# Computed density of states near the Fermi level and net spin moment per atom of crystals that contain vanadium

Let's look at 16 crystals that contain vanadium. We use SIESTA 5.4.2 with LDA to calculate their density of states near the Fermi level and net spin moment per atom, and the table sums them up. Before these calculations, we relax the crystal structures with a different method, r2SCAN. We work out the mean atomic mass from the formula, so it isn't a result of the calculations.

| crystal | structure | DOS within 0.2 eV of the Fermi level (states/eV per atom) | net moment per atom (μB) | mean atomic mass (u) |
|---|---|---|---|---|
| BaSrHfVO6 | F-43m | 0.34 | 0.10 | 55.0 |
| VO2 | rutile | 0.57 | 0.32 | 27.6 |
| V2Co4Si3Ge | Amm2 | 0.90 | 0.10 | 49.5 |
| BaSrZrVO6 | F-43m | 0.34 | 0.10 | 46.3 |
| V4CrN5 | I4/m | 0.78 | 0.24 | 32.6 |
| TiVPb2O6 | P4/mmm | 0.26 | 0.07 | 60.9 |
| Ba2TiVO6 | P4/mmm | 0.26 | 0.06 | 46.9 |
| Sr2VO4 | I4/mmm | 0.33 | 0.11 | 41.5 |
| V2O3 | R-3c | 0.67 | 0.47 | 30.0 |
| VAg8 | I4/mmm | 0.71 | 0.37 | 101.5 |
| VCu8 | I4/mmm | 0.72 | 0.27 | 62.1 |
| TiVO4 | I-4m2 | 0.53 | 0.15 | 27.1 |
| Ca2TiVO6 | P4/mmm | 0.26 | 0.04 | 27.5 |
| ZrTi2VN4 | C2/m | 0.46 | 0.08 | 36.7 |
| Sr2TiVO6 | P4/mmm | 0.26 | 0.05 | 37.0 |
| Ti3VN4 | Pm-3m | 0.57 | 0.05 | 31.3 |

When the net spin moment per atom goes up, the density of states near the Fermi level mostly goes up with it. Compare VO2 with V2Co4Si3Ge. With 0.32 μB against 0.10 μB, VO2 has the larger net spin moment per atom, yet its density of states near the Fermi level of 0.57 states/eV per atom comes out lower than the 0.90 states/eV per atom we find for V2Co4Si3Ge. Now look at Sr2VO4 and Ti3VN4, which give another exception. The net spin moment per atom of Sr2VO4 is larger (0.11 μB versus 0.05 μB), but its density of states near the Fermi level comes out lower than that of Ti3VN4 (0.33 states/eV per atom versus 0.57 states/eV per atom).